We ran PET-OMat-S calculations in UPET for 9 crystals of space group P6/mmm. The table shows the resulting formation energy and mean nearest-neighbour distance.

| crystal | formation energy (eV/atom) | mean nearest-neighbour distance (Å) |
|---|---|---|
| LaSi2 | −0.649 | 2.6683 |
| CaTiGa4 | −0.312 | 2.6961 |
| SrTiGa4 | −0.295 | 2.6895 |
| BaTiGa4 | −0.288 | 2.7474 |
| ThZn2 | −0.284 | 2.8293 |
| ThCd2 | −0.179 | 3.0977 |
| In2Bi | 0.054 | 3.2727 |
| YIn2Ru3 | 0.083 | 2.7999 |
| BaRu2 | 0.436 | 2.7778 |

Of all crystals in the table, BaRu2 has the highest formation energy (0.436 eV/atom). LaSi2 has the lowest formation energy (−0.649 eV/atom). Crystals with a higher formation energy tend to have a larger mean nearest-neighbour distance as well. Take BaRu2 and ThCd2. The formation energy of BaRu2 is higher (0.436 eV/atom vs. −0.179 eV/atom), but its mean nearest-neighbour distance is smaller (2.7778 Å vs. 3.0977 Å). This goes against the trend. Down one group, with all else fixed: CaTiGa4 −0.312 eV/atom, SrTiGa4 −0.295 eV/atom, BaTiGa4 −0.288 eV/atom. The formation energy increases at each step.